### Density of states near the Fermi level, density and lattice parameter a in crystals of space group I4mm that contain carbon, calculated values

Below are 11 crystals of space group I4mm that contain carbon. For each, the table gives density of states near the Fermi level, density and lattice parameter a as calculated with r2SCAN in VASP 6.6.1.

| crystal | DOS within 0.2 eV of the Fermi level (states/eV per atom) | density (g/cm³) | a (Å) |
|---|---|---|---|
| Nb2AlCN2 | 0.267 | 6.811 | 3.06 |
| ZrCr2CN2 | 0.385 | 6.244 | 3.10 |
| Hf2Ti3CN4 | 0.369 | 8.925 | 3.10 |
| MoSiC | 0.610 | 5.987 | 2.96 |
| WSiC | 0.586 | 9.799 | 2.96 |
| HfTaWC3 | 0.314 | 14.269 | 3.17 |
| HfTiNbC3 | 0.238 | 8.681 | 3.18 |
| TiTaWC3 | 0.295 | 11.727 | 3.10 |
| Nb2WCN2 | 0.391 | 10.409 | 3.10 |
| ZrHf2CN2 | 0.238 | 11.256 | 3.23 |
| Zr2Nb3C2N3 | 0.348 | 7.477 | 3.20 |

- A higher density of states near the Fermi level mostly goes with a smaller lattice parameter a in this table.
- Zr2Nb3C2N3 goes against this: its density of states near the Fermi level is higher than that of Nb2AlCN2 (0.348 states/eV per atom against 0.267 states/eV per atom), yet its lattice parameter a is larger (3.20 Å against 3.06 Å).
- Mean lattice parameter a: 3.17 Å for the 4 crystals that contain hafnium, 3.07 Å for the rest.